The table lists the mean nearest-neighbour distance and surface energy of 8 films with (100) faces, as calculated with PET-OMat-S in UPET 0.3.1.

```
crystal	crystal structure	film	mean nearest-neighbour distance (Å)	surface energy (J/m²)
Pb4TeSe2S(100)	I4/mmm	15.4 Å	2.98	0.1
Cd5Te2S3(100)	I-4m2	6.6 Å	2.61	0.3
SrScSi4(100)	I-4m2	8.4 Å	2.54	0.6
Hf6CN5(100)	C2/m	20.3 Å	2.24	1.0
CeNi2SiGe(100)	I4mm	4.1 Å	2.38	1.3
NiCu(100)	C2/m	16.2 Å	2.46	1.8
TaWSi4(100)	Cmmm	4.6 Å	2.56	1.9
TaMo(100)	Cmmm	8.0 Å	2.68	3.0
```

The largest mean nearest-neighbour distance in the table is found for Pb4TeSe2S(100) (2.98 Å), the smallest for Hf6CN5(100) (2.24 Å). The values in the table give no indication of a clear link between the surface energy and the mean nearest-neighbour distance.